A comparison of refractive index, band gap and effective electron mass across crystals that contain bismuth

The refractive index, band gap and effective electron mass of 9 crystals that contain bismuth are given in the table below. None of these values is measured: each was calculated with PBEsol in VASP.

| crystal | structure | long-wavelength refractive index | band gap (eV) | electron mass (mₑ) |
|---|---|---|---|---|
| Sc3BiO6 | R3 | 2.4 | 3.013 | 1.289 |
| ScAlGaBiO6 | R3 | 2.3 | 2.934 | 0.711 |
| NaBiF6 | Fm-3m | 1.4 | 2.898 | 1.058 |
| AlBiO3 | R3c | 2.5 | 2.790 | 0.400 |
| SrBiIO2 | Cmcm | 2.3 | 2.754 | 0.538 |
| NaTi2BiO6 | R3 | 2.6 | 2.664 | 1.548 |
| In3BiO6 | R3 | 2.4 | 1.740 | 0.780 |
| NbBiO4 | Cmmm | 2.8 | 1.345 | 0.524 |
| BiO2 | C2/c | 2.7 | 1.118 | 0.612 |

- Of the crystals in the table, NbBiO4 has the highest refractive index (2.8) and NaBiF6 has the lowest refractive index (1.4).
- Broadly speaking, the band gap falls as the refractive index rises, though there are some exceptions.
- Sc3BiO6 and NaBiF6 are a case where the tendency fails, since Sc3BiO6 has the higher refractive index (2.4 compared with 1.4) but a band gap that is larger (3.013 eV compared with 2.898 eV).